We calculated the effective electron mass and band gap of 7 crystals of space group I-42m with mBEEF in VASP. The table collects the results. Not all of these crystals are necessarily accessible in practice. Some exist only on paper, and the calculations do not settle this.

```
crystal     electron mass (mₑ)  band gap (eV)
BaNa2SiS4                0.511          3.688
BaNa2SiSe4               0.474          3.045
SrCaTi2O6                0.813          2.593
MgCu2SiS4                0.296          2.363
MgCd2HgS4                0.210          1.848
BaNa2SiTe4               0.429          1.779
Al4SeCN2                 0.248          0.979
```

The effective electron mass ranges from 0.210 mₑ for MgCd2HgS4 to 0.813 mₑ for SrCaTi2O6. A larger band gap mostly goes with a larger effective electron mass. Against this tendency, BaNa2SiS4 has a larger band gap than SrCaTi2O6 (3.688 eV and 2.593 eV) and still a smaller effective electron mass (0.511 mₑ and 0.813 mₑ). The effective electron mass drops at each step along BaNa2SiS4 0.511 mₑ, BaNa2SiSe4 0.474 mₑ, BaNa2SiTe4 0.429 mₑ, in which one element moves down its group.